This table summarises the density, mean nearest-neighbour distance and minimum direct gap of 8 crystals of space group P3_121. The values are not measured but were calculated with LDA in GPAW.

| crystal | density (g/cm³) | mean nearest-neighbour distance (Å) | minimum direct gap (eV) |
|---|---|---|---|
| HgTe | 9.53 | 2.720 | 0.56 |
| SiO2 | 2.72 | 1.620 | 6.03 |
| Al2O3 | 2.85 | 1.728 | 3.63 |
| Se | 5.75 | 2.447 | 0.23 |
| TiO2 | 2.30 | 1.794 | 3.58 |
| BeF2 | 2.56 | 1.543 | 8.56 |
| Ga2O3 | 4.76 | 1.836 | 1.35 |
| GeO2 | 4.49 | 1.755 | 3.34 |

As a rule, though with some exceptions, the crystals with a larger mean nearest-neighbour distance are those with a smaller minimum direct gap. HgTe departs from this trend. Its mean nearest-neighbour distance is larger than that of Se (2.720 Å against 2.447 Å), yet its minimum direct gap is larger (0.56 eV against 0.23 eV). The mean nearest-neighbour distance is largest for HgTe, at 2.720 Å, and smallest for BeF2, at 1.543 Å.